# Computed net spin moments per atom across crystals that contain vanadium

Here are calculated values for 7 crystals that contain vanadium, covering net spin moments per atom, obtained with HSEsol using VASP. The geometries used here come from an earlier relaxation with PBEsol. The mean atomic mass column comes straight from the chemical formula rather than from the calculations.

| crystal | mean atomic mass (u) | net moment per atom (μB) |
|---|---|---|
| HfVSe4 (Cmmm) | 90.9 | 0.210 |
| VAuSeO (Pmm2) | 85.7 | 0.400 |
| V3MoSe8 (C2/m) | 73.4 | 0.381 |
| HfVS4 (Pc) | 59.6 | 0.167 |
| HfTi2VO8 (Cmm2) | 37.8 | 0.083 |
| NbVO4 (Pc) | 34.6 | 0.333 |
| VO2 (Pnma) | 27.6 | 0.333 |

Looking at the net spin moment per atom, the extremes are VAuSeO at 0.400 μB and HfTi2VO8 at 0.083 μB. Sorting by mean atomic mass tells little about the net spin moment per atom here, as the two do not appear to be related. Splitting the table, the 3 crystals that contain hafnium come to a mean net spin moment per atom of 0.153 μB, and the others to 0.362 μB.